### Calculated mean nearest-neighbour distance, minimum direct gap and formation energy for crystals of four elements

This covers 16 crystals of four elements. The mean nearest-neighbour distance, minimum direct gap and formation energy in the table were all obtained from TPSS calculations in VASP 6.6.1.

```
crystal     structure  mean nearest-neighbour distance (Å)  minimum direct gap (eV)  formation energy (eV/atom)
BaTaNO2        P4/mmm                                 2.23                     0.39                     -2.3744
AlGaSbP          Pmm2                                 2.48                     0.47                     -0.2550
BaPbAsI          Pmm2                                 3.07                     0.95                     -0.7134
Na2Mg2SbP        P4mm                                 2.83                     0.96                     -0.5961
Rb2Mg2SbP        P4mm                                 3.05                     1.27                     -0.6239
Mg2GeSn2O8       C2/m                                 1.96                     1.89                     -2.0137
Ba2TaInO6      P4/mmm                                 2.19                     2.00                     -2.6866
HfTiPb2O6       Fm-3m                                 2.15                     2.54                     -2.4938
Sc2GaInO6       P-6m2                                 2.04                     2.63                     -2.5958
Zr2TiPb3O9         Pm                                 2.07                     2.66                     -2.4933
Ba3Ti2SnO9       Amm2                                 2.13                     2.75                     -2.9003
Ba3HfTi2O9       Amm2                                 2.12                     2.81                     -3.2874
BaCaZr2O6        Amm2                                 2.17                     3.83                     -3.3130
BaCaHf2O6        Amm2                                 2.16                     4.16                     -3.4036
Sr2HfSnO6        I4/m                                 2.18                     4.17                     -2.9192
Rb2KAlF6        Fm-3m                                 2.17                     6.94                     -3.1792
```

Going up in formation energy, the minimum direct gap mostly goes down: a higher formation energy tends to come with a smaller minimum direct gap. Na2Mg2SbP doesn't fit that tendency. Its formation energy is higher than that of BaTaNO2 (-0.5961 eV/atom against -2.3744 eV/atom), yet its minimum direct gap is larger (0.96 eV against 0.39 eV).

Zr2TiPb3O9 and Ba2TaInO6 are another exception: Zr2TiPb3O9 has the higher formation energy (-2.4933 eV/atom against -2.6866 eV/atom), but its minimum direct gap is larger (2.66 eV against 2.00 eV). Of all the crystals listed, AlGaSbP has the highest formation energy and BaCaHf2O6 the lowest formation energy: -0.2550 eV/atom and -3.4036 eV/atom, respectively. The mean formation energy is -0.4917 eV/atom among the 3 crystals that contain phosphorus and -2.6441 eV/atom among the remaining ones.